The table lists the density of states near the Fermi level, work function, surface energy and mean nearest-neighbour distance of 11 films that contain tantalum, calculated with PBEsol in Quantum ESPRESSO.

```
crystal         crystal structure    film  DOS within 0.2 eV of the Fermi level (states/eV per atom)  work function (eV)  surface energy (J/m²)  mean nearest-neighbour distance (Å)
TaNbB2(010)                  Amm2   9.8 Å                                                      0.501                 4.1                    4.3                                 2.08
Ta2NbC3(10-10)              P-3m1  10.9 Å                                                      0.409                 4.3                    3.7                                 2.11
TaW2(001)                    Fmmm   6.8 Å                                                      0.923                 4.9                    3.6                                 2.74
TaNbW2Mo2(010)               Amm2   6.8 Å                                                      0.915                 4.8                    3.2                                 2.71
Ta2B(001)                    Pbcn  11.3 Å                                                      0.587                 3.8                    3.2                                 2.19
Ta2WN3(10-10)               P-62m  17.9 Å                                                      0.422                 4.7                    2.7                                 2.03
TaMn2Al(110)              Heusler   8.4 Å                                                      0.922                 4.7                    2.7                                 2.53
Ta2AsP(100)                  Imm2   6.7 Å                                                      0.466                 4.8                    2.7                                 2.48
ScTaPt2(010)                 Amm2   4.4 Å                                                      0.910                 4.2                    2.1                                 2.60
HfTaNbC3(010)                Imm2   4.5 Å                                                      0.387                 3.3                    2.0                                 2.16
ZrTaCN(110)                P4/mmm   6.7 Å                                                      0.360                 3.0                    1.7                                 2.18
```

The density of states near the Fermi level peaks at 0.923 states/eV per atom for TaW2(001) and bottoms out at 0.360 states/eV per atom for ZrTaCN(110). A larger mean nearest-neighbour distance tends to go with a higher density of states near the Fermi level. Compare ZrTaCN(110) with TaNbB2(010): ZrTaCN(110) has the larger mean nearest-neighbour distance (2.18 Å versus 2.08 Å) but the lower density of states near the Fermi level (0.360 states/eV per atom versus 0.501 states/eV per atom). Ta2B(001) and ZrTaCN(110) match closely in mean nearest-neighbour distance, 2.19 Å against 2.18 Å, but not in density of states near the Fermi level, 0.587 states/eV per atom against 0.360 states/eV per atom. Crystals that contain carbon (3 of them) reach a mean density of states near the Fermi level of 0.385 states/eV per atom, against 0.706 states/eV per atom for the rest.